We calculate the mean nearest-neighbour distance, density and formation energy of 7 crystals of space group Fmm2 with PBEsol, running GPAW, and collect the results in this table. The mean atomic mass column needs only the formula of each crystal, not a calculation.

| crystal | mean nearest-neighbour distance (Å) | density (g/cm³) | formation energy (eV/atom) | mean atomic mass (u) |
|---|---|---|---|---|
| TaNb7P8 | 2.5227 | 7.19 | -1.0932 | 67.4 |
| NbWMoSi6 | 2.6166 | 7.28 | -0.5322 | 60.1 |
| VWMoSi6 | 2.5726 | 7.01 | -0.5180 | 55.5 |
| TaWMoSi6 | 2.6162 | 8.46 | -0.5044 | 69.9 |
| Cs4Si3Te3 | 2.9841 | 4.04 | -0.3644 | 99.9 |
| Fe2SiGe3 | 2.4622 | 7.39 | -0.2127 | 59.6 |
| Ga2Au2Te3Se | 2.6396 | 8.83 | 0.0291 | 124.4 |

Crystals with a higher mean atomic mass mostly have a larger mean nearest-neighbour distance as well. TaNb7P8 and NbWMoSi6 run against this tendency: TaNb7P8 has the higher mean atomic mass (67.4 u against 60.1 u), yet its mean nearest-neighbour distance is smaller (2.5227 Å against 2.6166 Å). Fe2SiGe3 shows the smallest mean nearest-neighbour distance (2.4622 Å), while Cs4Si3Te3 shows the largest (2.9841 Å). The mean nearest-neighbour distance follows no steady trend as one element moves down its group: VWMoSi6 2.5726 Å, NbWMoSi6 2.6166 Å, TaWMoSi6 2.6162 Å.